# Notes on ionisation energy and minimum direct gap in films that contain boron

Below are 7 films that contain boron with their ionisation energy and minimum direct gap. All values were calculated in VASP at the HSEsol level. Before these runs the structures were relaxed with a different method, PBE.

```
crystal,crystal structure,film,ionisation energy (eV),minimum direct gap (eV)
B2PN(11-20),R3m,8.7 Å,5.3,1.86
B2SbAs(11-20),P3m1,7.1 Å,5.4,1.77
BSb(110),zinc blende,3.7 Å,5.4,2.35
BP(10-10),wurtzite,11.1 Å,5.5,2.27
AlB2P3(11-20),P3m1,3.4 Å,6.2,2.27
AlB2N3(100),Imm2,4.1 Å,6.4,2.52
BN(11-20),wurtzite,12.8 Å,7.6,5.68
```

The ionisation energy broadly follows the minimum direct gap: a larger minimum direct gap usually comes with a higher ionisation energy. Against the trend, BSb(110) has an ionisation energy of 5.4 eV, lower than the 5.5 eV of BP(10-10), even though its minimum direct gap of 2.35 eV is larger than the 2.27 eV of BP(10-10). Of all entries, BN(11-20) shows the largest minimum direct gap (5.68 eV) and B2SbAs(11-20) the smallest (1.77 eV).